# Computed outward shift of the neighbours, maximum shift of a host atom and defect formation energy across gallium vacancies in crystals that contain arsenic

We ran PBEsol calculations in GPAW for 7 gallium vacancies in crystals that contain arsenic, and the table shows the resulting outward shift of the neighbours, maximum shift of a host atom and defect formation energy.

```
crystal    crystal structure                                                defect  mean outward shift of neighbours (Å)  max. shift of a host atom (Å)  defect formation energy (eV)
GaAlAs2                 P2/m                          Ga vacancy, cell of 31 atoms                                −0.023                           0.68                          2.31
Ga3Bi2As                Imm2  Ga vacancy (next to 2 As and 2 Bi), cell of 29 atoms                                −0.312                           0.48                          1.60
Ga5BAs6                 Pmm2            Ga vacancy (site 2 of 3), cell of 23 atoms                                −0.264                           0.33                          2.86
Ga3InAs4                Amm2            Ga vacancy (site 2 of 2), cell of 31 atoms                                −0.255                           0.32                          3.20
Al3Ga4As7                R3m            Ga vacancy (site 3 of 4), cell of 41 atoms                                −0.261                           0.31                          3.32
Ga3AlAs4                Pmm2            Ga vacancy (site 2 of 2), cell of 31 atoms                                −0.262                           0.26                          3.54
GaAs             zinc blende                          Ga vacancy, cell of 53 atoms                                −0.262                           0.26                          2.41
```

Looking at defect formation energy and maximum shift of a host atom side by side, most crystals with a higher defect formation energy show a smaller maximum shift of a host atom. One exception is the Ga vacancy in Ga3InAs4. Its defect formation energy is higher than that of the Ga vacancy in GaAs (3.20 eV against 2.41 eV), yet its maximum shift of a host atom is larger (0.32 Å against 0.26 Å). The defects are neutral, and their energies are for atoms exchanged with the pure elements.